All entries in the table below, the electron affinity, surface energy, ionisation energy and minimum direct gap of 10 films that contain cadmium, are results of calculations with PBEsol performed in Quantum ESPRESSO 7.5.

```
crystal             crystal structure    film  electron affinity (eV)  surface energy (J/m²)  ionisation energy (eV)  minimum direct gap (eV)
CdSe2O5(001)                     C2/c   5.2 Å                    3.35                  0.214                     6.7                    3.307
Zn3Cd2Se2S3(11-20)                R3m   4.0 Å                    3.56                  0.329                     6.0                    2.448
CdTe(10-10)                  wurtzite   4.0 Å                    3.59                  0.225                     5.3                    1.751
Mg2Cd3Te5(11-20)                  R3m   6.9 Å                    3.60                  0.329                     5.4                    1.813
Zn3Cd2SeS4(11-20)                 R3m   4.0 Å                    3.67                  0.349                     6.0                    2.316
ZnCd2Te3(11-20)                  P3m1   6.7 Å                    3.68                  0.287                     5.2                    1.603
Zn2Cd3S5(010)                      Cm   4.0 Å                    3.70                  0.368                     6.0                    2.273
Cd5TeSeS3(11-20)                  R3m   4.2 Å                    3.74                  0.278                     5.7                    2.008
ZnCd4Te4Se(11-20)                 R3m   8.9 Å                    3.95                  0.260                     5.3                    1.389
CaCdS2O8(010)                    Amm2  10.4 Å                    3.95                  0.233                     7.6                    3.701
```

The minimum direct gap does not follow the electron affinity in any recognisable way across this set.